**Computed lattice parameter a and density of crystals of space group P4/nbm**

For 8 crystals of space group P4/nbm, the lattice parameter a and density given here were obtained from calculations with r2SCAN, performed in the unnamed code. The column for mean atomic mass is derived from the composition of each crystal rather than from the calculations.

```
crystal	mean atomic mass (u)	a (Å)	density (g/cm³)
PbSeS	106.1	6.3206	6.891
SrAlGaSe4	71.5	7.8071	4.377
Ta4BC	124.4	5.6716	15.631
ZrGeO4	38.0	5.1365	6.103
YNbO4	41.0	5.3601	5.597
ZrSiO4	30.6	5.0949	5.205
SrAlGaS4	44.7	7.4854	3.115
NiPdB	58.6	5.1859	9.518
```

- Among the crystals in the table, SrAlGaSe4 has the largest lattice parameter a, at 7.8071 Å, and ZrSiO4 has the smallest lattice parameter a, at 5.0949 Å.
- The table shows a tendency for the lattice parameter a to increase along with the mean atomic mass, such that crystals with a higher mean atomic mass mostly have a larger lattice parameter a.
- A counterexample is provided by Ta4BC and SrAlGaSe4. With a mean atomic mass of 124.4 u, Ta4BC exceeds the 71.5 u of SrAlGaSe4 in this respect, yet its lattice parameter a is smaller: 5.6716 Å, as opposed to 7.8071 Å for SrAlGaSe4.
- Taken as a group, the 3 crystals that contain oxygen reach a mean lattice parameter a of 5.1972 Å. The mean for the rest of the table is 6.4941 Å.